Volume per atom and band gap calculated for crystals of space group Cm that contain selenium

We report here the volume per atom and band gap of 16 crystals of space group Cm that contain selenium, as calculated at the r2SCAN level in VASP.

```
crystal        volume per atom (Å³)  band gap (eV)
Zr2V2SeS7                    21.369           0.00
Hf2Ti2SeS7                   21.755           0.33
Mg5Se2S3                     23.953           3.53
KTlAg6Se4                    24.077           0.67
Ge6TeSe5                     24.571           0.51
GaCuHg2Se3S                  24.632           0.00
Zn4Te2SeS                    24.761           1.38
Mg2InCuSe4                   25.409           0.24
Ta3Te5Se                     25.588           0.00
MgPb4Se2S3                   26.140           0.94
Mg2Ge2Te3Se2S                26.262           0.34
Ge3Sb2Te3SeS2                28.663           0.52
Tl3AsSe2S                    29.384           0.97
Cd4Te2SeS                    31.018           0.90
Hg4Te2SeS                    31.591           0.00
In4HgSb4Se                   34.291           0.00
```

In the series Zn4Te2SeS 1.38 eV, Cd4Te2SeS 0.90 eV, Hg4Te2SeS 0.00 eV, in which a single element is replaced by the next one down its group, the band gap decreases at each step. Within this set, the volume per atom does not vary with the band gap in any systematic way. Averaged over the 4 crystals that contain magnesium, the band gap is 1.26 eV. For the other crystals the mean is 0.44 eV. Whether all of these crystals can be prepared is not something the present calculations can decide, and several exist only on paper.